We calculate the band gap, volume per atom and density of 10 crystals of space group R-3m. We use rVV10 and run the calculations in the unnamed plane-wave code. The table below shows the results.

| crystal | band gap (eV) | volume per atom (Å³) | density (g/cm³) |
|---|---|---|---|
| Si2C3 | 0.000 | 10.23 | 2.993 |
| Hf2Si4C5 | 0.000 | 11.97 | 6.677 |
| Sn2C3 | 0.000 | 14.96 | 6.072 |
| HfSe2 | 0.356 | 26.41 | 7.052 |
| Sb2Se2S | 0.000 | 27.12 | 5.310 |
| AlSiTe | 0.869 | 27.81 | 3.635 |
| Bi2TeS2 | 0.906 | 29.77 | 6.802 |
| Sc2GeTe4 | 0.729 | 30.11 | 5.302 |
| Sc2SnTe4 | 0.412 | 31.71 | 5.380 |
| Sc2PbTe4 | 0.579 | 32.22 | 5.945 |

As a rule, a larger volume per atom comes with a larger band gap. The rule is a tendency, not a law. AlSiTe has a volume per atom of 27.81 Å³ and a band gap of 0.869 eV. Sc2SnTe4 has a larger volume per atom, 31.71 Å³. Its band gap, 0.412 eV, is nonetheless smaller. This pair goes against the trend. Another exception comes from Sc2PbTe4 and Bi2TeS2. The volume per atom of Sc2PbTe4 is 32.22 Å³, and that of Bi2TeS2 is 29.77 Å³. So Sc2PbTe4 has the larger volume per atom. Still, its band gap of 0.579 eV is smaller than the 0.906 eV of Bi2TeS2. Go down the group in the series Sc2GeTe4 0.729 eV, Sc2SnTe4 0.412 eV, Sc2PbTe4 0.579 eV. The band gap goes up and down. Group the crystals. Those that contain tellurium (5 of them) average 0.699 eV in band gap. The remaining ones average 0.071 eV.